## Calculated shear modulus, minimum optical phonon frequency, bulk modulus and lattice parameter a in crystals of space group P3m1

Here 8 crystals of space group P3m1 are listed with shear modulus, minimum optical phonon frequency, bulk modulus and lattice parameter a. These values were calculated in ABINIT with PBE.

```
crystal,shear modulus (GPa),min. optical phonon at Γ (cm⁻¹),bulk modulus (GPa),a (Å)
MgZn2SeS2,25.50,54.68,59.8,3.9818
AlGaSbAs,33.55,52.15,54.8,4.2209
ScAl2InN4,70.99,84.66,154.6,3.3323
Al2PN,58.00,149.36,111.1,3.4880
AlGaSbP,36.32,62.67,60.4,4.1211
MgGeN2,69.72,159.58,127.8,3.2415
YScInN3,94.72,98.04,168.3,3.3579
Al3P2N,49.48,93.34,97.1,3.6349
```

The minimum optical phonon frequency is highest for MgGeN2 (159.58 cm⁻¹). It is lowest for AlGaSbAs (52.15 cm⁻¹). In most pairs of crystals, the one with the larger lattice parameter a has the lower minimum optical phonon frequency. The tendency fails for Al2PN and ScAl2InN4. The lattice parameter a is 3.4880 Å for Al2PN and 3.3323 Å for ScAl2InN4. The minimum optical phonon frequency is 149.36 cm⁻¹ for Al2PN and 84.66 cm⁻¹ for ScAl2InN4, so that of Al2PN is higher. Crystals that contain nitrogen number 5. Their minimum optical phonon frequency averages 117.00 cm⁻¹. The rest average 56.50 cm⁻¹.